# Computed distance to the site's neighbours, density of states near the Fermi level, substitution energy and change in volume per atom of bromine-doped crystals

Below are 16 bromine-doped crystals with their distance to the site's neighbours, density of states near the Fermi level, substitution energy and change in volume per atom. The values were calculated with rev-vdW-DF2, using VASP 6.6.1.

```
crystal     crystal structure                                                                defect  mean distance to neighbours (Å)  DOS within 0.4 eV of the Fermi level (states/eV per atom)  substitution energy (eV)  change in volume (%)
Ta2CuS4                  P3m1                                            Br-doped, cell of 28 atoms                            2.316                                                      0.330                     1.082                   0.9
CrTe2                   P-3m1                                            Br-doped, cell of 27 atoms                            2.606                                                      0.496                    −0.858                   0.2
TaReMo2S8                Pmm2                                            Br-doped, cell of 24 atoms                            2.616                                                      0.313                     0.186                   2.0
TaMoSe3S                 P3m1                                            Br-doped, cell of 24 atoms                            2.631                                                      0.487                     0.821                   0.3
TiWTe4                  P-6m2                                            Br-doped, cell of 24 atoms                            2.634                                                      0.448                     0.051                  −1.2
TaMo3Se8                P-6m2                                            Br-doped, cell of 36 atoms                            2.639                                                      0.378                     0.861                  −0.2
NbW3SeS7                 P3m1                                            Br-doped, cell of 48 atoms                            2.645                                                      0.170                    −0.827                   0.1
TaWS4                   P-3m1                                            Br-doped, cell of 36 atoms                            2.655                                                      0.313                    −0.024                   0.8
NbSe2                   P-6m2                                            Br-doped, cell of 36 atoms                            2.677                                                      0.730                    −0.636                   0.4
Nb2WMoSe8                Pmm2                                            Br-doped, cell of 24 atoms                            2.682                                                      0.332                    −0.778                   0.4
TaMoTe2Se2               P3m1                                            Br-doped, cell of 24 atoms                            2.704                                                      0.295                    −1.345                  −0.9
MoTeSe                     Pm                                            Br-doped, cell of 24 atoms                            2.721                                                      0.349                    −0.342                   1.2
NbVSe2S2                 P3m1                                            Br-doped, cell of 24 atoms                            2.732                                                      0.647                    −0.268                   1.4
TaWTe2Se2                P3m1    Br-doped, +2% biaxial strain in the (0001) plane, cell of 24 atoms                            2.760                                                      0.278                    −0.552                   0.3
HfReSe2S2               P-6m2  Br-doped, +2.4% biaxial strain in the (0001) plane, cell of 24 atoms                            2.771                                                      0.465                    −0.626                   0.5
ZrPtSe2S2                P3m1                                            Br-doped, cell of 24 atoms                            2.802                                                      0.212                     0.158                   1.6
```

The density of states near the Fermi level ranges from 0.170 states/eV per atom for Br-doped NbW3SeS7 to 0.730 states/eV per atom for Br-doped NbSe2. For this set, the density of states near the Fermi level and the distance to the site's neighbours appear unrelated. Each defect is neutral, and its energy is taken relative to the pure elements with which atoms are exchanged.